# The Fermi velocity, Young's modulus and density of crystals of two elements

We calculated the Fermi velocity, Young's modulus and density of 8 crystals of two elements with HSE06 in the unnamed plane-wave code, and the results are listed below.

```
crystal   structure  mean Fermi velocity (×10⁵ m/s)  Young's modulus (GPa)  density (g/cm³)
In2Co        P4/mmm                            7.98                 128.42              8.4
CoGe2        I4/mmm                            7.20                 115.75              8.3
Nb2Ru        I4/mmm                            5.47                 195.13              9.7
TiAl         P4/mmm                            5.44                 206.40              3.9
Ta3In        P4/mmm                            4.85                 220.89             14.6
TiNi3    Cu3Au type                            2.93                 260.52              8.2
Y2C            R-3m                            2.24                  93.76              4.6
Lu2C           R-3m                            2.13                 124.56              9.5
```

For these crystals, the density and the Young's modulus appear to vary independently of each other. The density of CoGe2, 8.3 g/cm³, is very close to that of TiNi3, 8.2 g/cm³. Their Young's modulus is not: 115.75 GPa for CoGe2 and 260.52 GPa for TiNi3. Of all the crystals in the table, TiNi3 has the highest Young's modulus at 260.52 GPa, while Y2C has the lowest Young's modulus at 93.76 GPa.